Electron affinity and minimum direct gap in films that contain aluminium, computed values

Below are 12 films that contain aluminium. We calculated their electron affinity and minimum direct gap with HSE06, using VASP 6.6.1. Before these calculations, the structures were relaxed with a different method, PBE.

\begin{tabular}{lrrrr}
\hline
crystal & crystal structure & film & electron affinity (eV) & minimum direct gap (eV) \\
\hline
LiAlO2(11-20) & R-3m & 12.7 Å & 1.9 & 5.096 \\
AlN(11-20) & wurtzite & 9.4 Å & 2.5 & 4.167 \\
AlGa2N3(11-20) & P3m1 & 6.4 Å & 3.6 & 3.059 \\
AlP(110) & zinc blende & 7.8 Å & 4.1 & 2.566 \\
Al5AsP4(11-20) & R3m & 7.8 Å & 4.1 & 2.218 \\
InAlN2(11-20) & P3m1 & 8.3 Å & 4.0 & 2.013 \\
Al2CS(11-20) & R3m & 10.4 Å & 3.5 & 1.746 \\
AlBAs2(11-20) & R3m & 7.4 Å & 4.2 & 1.715 \\
Al2SbAs(11-20) & R3m & 10.6 Å & 4.3 & 1.677 \\
Al4SbAsP2(11-20) & R3m & 10.1 Å & 4.3 & 1.469 \\
AlInBiSb(11-20) & R3m & 9.2 Å & 3.7 & 1.246 \\
GaAlSb2(11-20) & R3m & 6.6 Å & 4.6 & 0.860 \\
\hline
\end{tabular}

Crystals with a larger minimum direct gap tend to have a smaller electron affinity. Take AlP(110) and Al2CS(11-20). The minimum direct gap of AlP(110) is larger (2.566 eV vs. 1.746 eV), but its electron affinity is larger (4.1 eV vs. 3.5 eV). This goes against the trend.